**Calculated density and band gap of crystals of space group Cmmm that contain oxygen**

For 9 crystals of space group Cmmm that contain oxygen, the density and band gap were calculated with PBE, using CP2K. The table collects the results. Unlike the other columns, the mean atomic mass comes from the chemical formula, not from the calculations.

```
crystal     density (g/cm³)  mean atomic mass (u)  band gap (eV)
TaSeO                   9.2                    92          0.000
InSbTe2O2               6.1                    87          0.000
TaIrO4                 10.6                    73          0.000
Zr2HfSn3O9              6.6                    57          1.756
WSiO4                   8.0                    46          0.000
HfTi3O8                 5.6                    38          1.892
Zr3SiO8                 5.0                    36          2.414
SiGe2SnO8               5.7                    35          1.093
TiSi3O8                 4.1                    22          1.683
```

- In general, the mean atomic mass is higher where the density is higher, though not in every case.
- The tendency does not hold for WSiO4 and InSbTe2O2. The density of WSiO4 is higher (8.0 g/cm³ against 6.1 g/cm³), but its mean atomic mass is lower (46 u against 87 u).
- InSbTe2O2 is less dense than WSiO4 although its atoms are heavier. The reason is volume: each atom of InSbTe2O2 takes up 23.89 Å³, against 9.55 Å³ for WSiO4. Density is mean atomic mass over volume per atom, so the extra room outweighs the extra mass.
- Averaged over the 4 crystals that contain silicon, the density is 5.7 g/cm³. For the remaining crystals it is 7.6 g/cm³.

Band gaps calculated with PBE are usually smaller than measured ones. Calculations of this kind do not show whether all of these crystals can be made. Some of them exist only on paper.